Calculated band gaps for crystals that contain germanium

We calculated the band gaps for 8 crystals that contain germanium, using G0W0@HSE06 in VASP, and collected the results in the table that follows. Before any of this, the structures had been relaxed with a different method, HSE06. We didn't calculate the mean atomic mass. You can read it off the chemical formula.

```
crystal           band gap (eV)  mean atomic mass (u)
ZnGeAs2 (I-42d)            1.25                    72
SiGeO4 (F-43m)             8.54                    27
GeTe2 (P4_12_12)           1.30                   109
GeS2 (P4_12_12)            3.65                    46
SiGeO4 (I-4)               8.82                    27
GeCO4 (I-4)                8.58                    25
GeO2 (P4_12_12)            7.20                    35
Ge4Te3Se (Cm)              0.53                    94
```

If you sort by band gap, the mean atomic masses tend to drop as you go, so a larger band gap mostly goes with a lower mean atomic mass. Compare GeTe2 with ZnGeAs2. The band gap is larger for GeTe2 (1.30 eV against 1.25 eV), but the mean atomic mass of GeTe2 is higher (109 u against 72 u). If you split the table, the 4 crystals that contain oxygen come to a mean band gap of 8.29 eV, and the rest to 1.68 eV. SiGeO4 (I-4) comes out with the largest band gap in the table, 8.82 eV, while Ge4Te3Se has the smallest, 0.53 eV.